**Density of states near the Fermi level and net spin moment per atom for a set of films that contain cobalt**

For 8 films that contain cobalt, the density of states near the Fermi level and net spin moment per atom were calculated with r2SCAN, using the unnamed plane-wave code, and the results are collected in the following table. The geometries were taken from an earlier relaxation carried out with PBEsol.

```
crystal            crystal structure                     film  DOS within 0.2 eV of the Fermi level (states/eV per atom)  net moment per atom (μB)
MnFeCoSi(110)                      –   8 Å, Fe at the surface                                                      0.748                      1.56
MnCo2Si(110)                 Heusler                    3.9 Å                                                      0.713                      1.45
Co2Si(100)                      Pnma                    4.8 Å                                                      0.704                      0.85
Al6Co4Ni5Ru5(110)                  –  10 Å, Co at the surface                                                      0.588                      0.62
CoCu2(110)                      C2/m                    7.1 Å                                                      0.526                      0.63
Co2Pd4Si3(010)                  Amm2                   20.6 Å                                                      0.447                      0.22
MnCoTeC(100)                  Pmn2_1                    8.8 Å                                                      0.423                      0.62
Al2CoCu(110)                  P4/mmm                    4.0 Å                                                      0.326                      0.31
```

The density of states near the Fermi level and the net spin moment per atom are seen to rise together in most cases, so that crystals with a higher density of states near the Fermi level tend to show a larger net spin moment per atom. The trend does not hold for Al6Co4Ni5Ru5(110) and CoCu2(110): although Al6Co4Ni5Ru5(110) has the higher density of states near the Fermi level of the two (0.588 states/eV per atom against 0.526 states/eV per atom), its net spin moment per atom of 0.62 μB is smaller than the 0.63 μB of CoCu2(110).